**The minimum direct gap and electron affinity of films with (100) faces**

We have now completed LDA calculations in CP2K 2026.2 for 8 films with (100) faces, and the table below gives the resulting minimum direct gap and electron affinity for each of them. Before these calculations, the crystal structures had been relaxed with r2SCAN.

| crystal | crystal structure | film | minimum direct gap (eV) | electron affinity (eV) |
|---|---|---|---|---|
| Si3Sn(100) | P2/m | 11.4 Å, H-capped | 0.662 | 4.0 |
| AlGa4Sb5(100) | Imm2 | 8.8 Å | 0.659 | 4.1 |
| Hg5TeSe4(100) | I-4m2 | 8.8 Å | 0.532 | 4.8 |
| GaAlN2(100) | Pca2_1 | 10.9 Å | 2.264 | 3.8 |
| ZnCdHgTe3(100) | Imm2 | 6.7 Å | 1.208 | 4.0 |
| Si3GeSn2(100) | Imm2 | 6.1 Å, H-capped | 0.889 | 3.6 |
| SiSn(100) | Imm2 | 6.3 Å, H-capped | 1.416 | 3.3 |
| Zn5TeS4(100) | I-4m2 | 5.9 Å | 1.383 | 3.8 |

The minimum direct gap ranges from 0.532 eV for Hg5TeSe4(100) up to 2.264 eV for GaAlN2(100). On the whole, crystals with a larger electron affinity tend to have a smaller minimum direct gap, although the trend is not without exceptions. Against this trend, GaAlN2(100) combines a larger electron affinity than Si3GeSn2(100) (3.8 eV versus 3.6 eV) with a minimum direct gap that is larger (2.264 eV versus 0.889 eV).